The table lists the mean nearest-neighbour distance and maximum atomic spin moment of 20 films with (001) faces. All values were calculated with PBEsol in VASP 6.6.1.

| crystal | crystal structure | film | mean nearest-neighbour distance (Å) | max. spin moment of an atom (μB) |
|---|---|---|---|---|
| GdB12(001) | Fm-3m | 11.2 Å | 1.76 | 6.755 |
| Ta2CoO6(001) | P4_2/mnm | 18.0 Å | 1.94 | 2.544 |
| CoO(001) | rock salt | 12.5 Å | 2.04 | 2.535 |
| MgFeNiO3(001) | – | 13 Å, Ni at the surface | 2.08 | 3.618 |
| Sr3Mn2O5(001) | – | 13 Å, Mn at the surface | 2.27 | 4.460 |
| Co2Si(001) | Pnma | 3.5 Å | 2.28 | 1.083 |
| FeCo3Si4(001) | – | 9 Å, Fe at the surface | 2.29 | 0.787 |
| MnFe2(001) | Fmmm | 5.9 Å | 2.37 | 2.085 |
| Fe2Co(001) | – | 12 Å, Fe at the surface | 2.39 | 2.631 |
| GdN(001) | rock salt | 19.7 Å | 2.40 | 6.813 |
| Co(001) | – | 10 Å, Co at the surface | 2.41 | 1.816 |
| NiCu(001) | C2/m | 17.0 Å | 2.43 | 0.340 |
| MnS(001) | rock salt | 12.4 Å | 2.44 | 3.970 |
| AlCo2Ir(001) | – | 9 Å, Al at the surface | 2.44 | 0.768 |
| Fe2CoPt(001) | Cmcm | 6.1 Å | 2.45 | 3.048 |
| CoCu2(001) | I4/mmm | 16.5 Å | 2.45 | 1.610 |
| AlNiRu(001) | Cmcm | 3.8 Å | 2.47 | 0.746 |
| MgMn2GaGe2(001) | – | 13 Å, Ga at the surface | 2.57 | 2.189 |
| HfMnAu(001) | – | 12 Å, Mn at the surface | 2.77 | 4.095 |
| Sr2EuS3(001) | – | 9 Å, Sr at the surface | 2.86 | 6.551 |

The largest maximum atomic spin moment here is 6.813 μB, for GdN(001). The smallest is 0.340 μB, for NiCu(001). These data show no clear trend of maximum atomic spin moment with mean nearest-neighbour distance.